### Density and volume per atom of crystals that contain lithium

The density and volume per atom given here for 13 crystals that contain lithium are calculated values (PBE, VASP 6.6.1). The column of mean atomic masses follows from the formulas and requires no calculation of the crystals.

<table>
<tr><th>crystal</th><th>mean atomic mass (u)</th><th>density (g/cm³)</th><th>volume per atom (Å³)</th></tr>
<tr><td>LiH5 (P6/mmm)</td><td>2.0</td><td>0.3</td><td>11.3</td></tr>
<tr><td>Li4C (P4/nmm)</td><td>8.0</td><td>1.0</td><td>13.4</td></tr>
<tr><td>Li3F2 (C2)</td><td>11.8</td><td>1.3</td><td>15.4</td></tr>
<tr><td>LiNbP2 (P-6m2)</td><td>40.4</td><td>4.3</td><td>15.4</td></tr>
<tr><td>Li2V (I4/mmm)</td><td>21.6</td><td>2.2</td><td>16.1</td></tr>
<tr><td>Li2ScS2 (R-3m)</td><td>24.6</td><td>2.5</td><td>16.2</td></tr>
<tr><td>LiMo2 (cubic Laves)</td><td>66.3</td><td>6.5</td><td>17.0</td></tr>
<tr><td>LiS4 (P4/mmm)</td><td>27.0</td><td>2.3</td><td>19.7</td></tr>
<tr><td>Li2Cl3 (R-3m)</td><td>24.0</td><td>2.0</td><td>19.9</td></tr>
<tr><td>LiSnF4 (P4/mmm)</td><td>33.6</td><td>2.7</td><td>20.6</td></tr>
<tr><td>RbLi3Rh (Pm-3m)</td><td>41.8</td><td>3.3</td><td>21.2</td></tr>
<tr><td>Li2Y (I4/mmm)</td><td>34.3</td><td>2.5</td><td>22.4</td></tr>
<tr><td>Li2Mo3Sb (P-6m2)</td><td>70.6</td><td>3.2</td><td>36.7</td></tr>
</table>

- With some exceptions, the crystals with a larger volume per atom are also those with a higher mean atomic mass.
- Compared with LiNbP2, Li2Cl3 has a larger volume per atom (19.9 Å³ against 15.4 Å³) and nevertheless a lower mean atomic mass (24.0 u against 40.4 u).
- LiSnF4 and LiMo2 also depart from the trend. LiSnF4 has the larger volume per atom (20.6 Å³ against 17.0 Å³) but the lower mean atomic mass (33.6 u against 66.3 u).
- Li2Mo3Sb has the largest volume per atom of all entries, 36.7 Å³, while LiH5 has the smallest volume per atom, 11.3 Å³.